The electron affinity and ionisation energy given below for 11 films with (001) faces were obtained from LDA calculations performed with CP2K 2026.2.

```
crystal,crystal structure,film,electron affinity (eV),ionisation energy (eV)
ZnBi(001),Pbca,4.1 Å,3.7,4.3
Sc3In2N5(001),–,"11 Å, In at the surface",4.4,4.5
SiGe(001),Pmma,"11.0 Å, H-capped",3.5,4.5
PbS(001),rock salt,8.8 Å,3.8,4.6
Si(001),diamond,"8.2 Å, H-capped",3.8,5.2
Ge2PbSe3(001),–,"9 Å, Ge at the surface",4.8,5.4
MgO(001),rock salt,6.2 Å,1.7,5.5
TiO2(001),–,"14 Å, O at the surface",4.3,6.7
GeO2(001),rutile,8.7 Å,6.4,7.1
NaAsBrF5(001),–,"8 Å, Br at the surface",4.7,7.4
NaAsHF5(001),–,"8 Å, H at the surface",2.5,8.1
```

The electron affinity and the ionisation energy do not appear to be correlated in any obvious way for these crystals. The ionisation energy ranges from 4.3 eV for ZnBi(001) to 8.1 eV for NaAsHF5(001).